**Crystals that contain arsenic, calculated shear modulus and bulk modulus**

The table lists the shear modulus and bulk modulus of 9 crystals that contain arsenic, calculated with SevenNet-l3i5 in SevenNet.

| crystal | structure | shear modulus (GPa) | bulk modulus (GPa) |
|---|---|---|---|
| Mo3As2P | R32 | 59.9 | 163.5 |
| Be2Si2AsP3 | Pm | 43.6 | 77.9 |
| Al2GaAsP2 | Cm | 37.3 | 75.8 |
| Y4AsClO4 | C2/m | 29.0 | 72.1 |
| Al4SbAs2P | R3m | 29.0 | 61.8 |
| Al2Ga2InAs5 | Cm | 28.9 | 59.2 |
| SiAs2O5 | Cmc2_1 | 38.6 | 56.2 |
| Bi4AsBrO4 | C2/m | 21.3 | 38.7 |
| BaCa2As2 | Cmc2_1 | 17.3 | 34.4 |

The shear modulus ranges from 17.3 GPa for BaCa2As2 to 59.9 GPa for Mo3As2P. As a rule, though with exceptions, the crystals with a higher bulk modulus also have a higher shear modulus. The tendency does not hold for Y4AsClO4 and SiAs2O5. The bulk modulus of Y4AsClO4 is higher, 72.1 GPa against 56.2 GPa, but its shear modulus, 29.0 GPa, is lower than that of SiAs2O5, 38.6 GPa.